# Table of maximum atomic spin moment, formation energy and band gap on the k-point mesh for crystals of space group R-3c

For 14 crystals of space group R-3c, the table gives the maximum atomic spin moment, formation energy and band gap on the k-point mesh as we calculate them with PBE+U, using VASP. Zero stands for any gap under 0.1 eV.

```
crystal    max. spin moment of an atom (μB)  formation energy (eV/atom)  gap on the k-point mesh (eV)
Sr4MnO6                                3.17                       −2.82                           2.0
Sr3MnFeO6                              3.76                       −2.58                           1.7
Ca3Mn2O6                               4.53                       −2.75                           1.6
Mg3VRhO6                               1.95                       −2.24                           1.0
Ca3ScFeO6                              4.22                       −3.08                           2.5
SrHfNi2O6                              1.45                       −2.31                           0.0
BaHfFe2O6                              4.25                       −2.70                           2.9
Eu2Al3Au6                              6.73                       −0.66                           0.0
NaSr3VO6                               0.00                       −2.83                           2.0
CaNi2B2O7                              2.06                       −2.14                           1.5
Ba3MnPtO6                              4.59                       −2.42                           2.1
BaMn3O4                                4.49                       −1.93                           0.4
EuAl7Au3                               6.71                       −0.47                           0.0
Sr3NiRuO6                              1.76                       −2.36                           0.0
```

In most cases, a higher formation energy goes with a smaller band gap on the k-point mesh. BaHfFe2O6 and NaSr3VO6 go against this tendency: BaHfFe2O6 has the higher formation energy (−2.70 eV/atom against −2.83 eV/atom), yet its band gap on the k-point mesh is larger, 2.9 eV against 2.0 eV. Averaged over the 3 crystals that contain iron, the band gap on the k-point mesh is 2.4 eV, against 1.0 eV for the remaining crystals. The formation energy of Ca3Mn2O6 is −2.75 eV/atom and that of BaHfFe2O6 is −2.70 eV/atom, almost the same, yet the band gap on the k-point mesh differs clearly, 1.6 eV against 2.9 eV. Calculations like these cannot tell whether every listed crystal can be made, and some exist only on paper.